## Calculated minimum direct gap and mean nearest-neighbour distance, crystals that contain barium

We calculate minimum direct gap and mean nearest-neighbour distance for 11 crystals that contain barium with MS2, running GPAW 26.7.0, and list the results below. The column of mean atomic mass comes from the chemical formula alone.

```json
[
  {"crystal": "BaLiF3 (cubic perovskite)", "mean atomic mass (u)": 40, "minimum direct gap (eV)": 6.996, "mean nearest-neighbour distance (Å)": 2.16},
  {"crystal": "BaGaGeH (P3m1)", "mean atomic mass (u)": 70, "minimum direct gap (eV)": 0.329, "mean nearest-neighbour distance (Å)": 2.17},
  {"crystal": "BaHfN2 (P4/nmm)", "mean atomic mass (u)": 86, "minimum direct gap (eV)": 1.380, "mean nearest-neighbour distance (Å)": 2.23},
  {"crystal": "Ba2TlPCl2 (P-6m2)", "mean atomic mass (u)": 97, "minimum direct gap (eV)": 0.785, "mean nearest-neighbour distance (Å)": 3.21},
  {"crystal": "BaF2 (fluorite)", "mean atomic mass (u)": 58, "minimum direct gap (eV)": 7.146, "mean nearest-neighbour distance (Å)": 2.70},
  {"crystal": "BaTiO3 (Amm2)", "mean atomic mass (u)": 47, "minimum direct gap (eV)": 2.710, "mean nearest-neighbour distance (Å)": 2.09},
  {"crystal": "BaAlGeH (P3m1)", "mean atomic mass (u)": 59, "minimum direct gap (eV)": 1.323, "mean nearest-neighbour distance (Å)": 2.15},
  {"crystal": "BaCd2As2 (P-3m1)", "mean atomic mass (u)": 102, "minimum direct gap (eV)": 0.475, "mean nearest-neighbour distance (Å)": 2.85},
  {"crystal": "BaTiO3 (cubic perovskite)", "mean atomic mass (u)": 47, "minimum direct gap (eV)": 2.279, "mean nearest-neighbour distance (Å)": 2.17},
  {"crystal": "BaZrO3 (cubic perovskite)", "mean atomic mass (u)": 55, "minimum direct gap (eV)": 3.770, "mean nearest-neighbour distance (Å)": 2.27},
  {"crystal": "BaLiAs (P-6m2)", "mean atomic mass (u)": 73, "minimum direct gap (eV)": 0.827, "mean nearest-neighbour distance (Å)": 2.89}
]
```

Among these crystals, Ba2TlPCl2 shows the largest mean nearest-neighbour distance (3.21 Å), while BaTiO3 (Amm2) shows the smallest (2.09 Å). We see a general tendency for a larger mean nearest-neighbour distance to go with a higher mean atomic mass. Compare BaTiO3 (cubic perovskite) with BaAlGeH: the mean nearest-neighbour distance of BaTiO3 (cubic perovskite) is larger (2.17 Å against 2.15 Å), and still its mean atomic mass is lower, at 47 u against 59 u.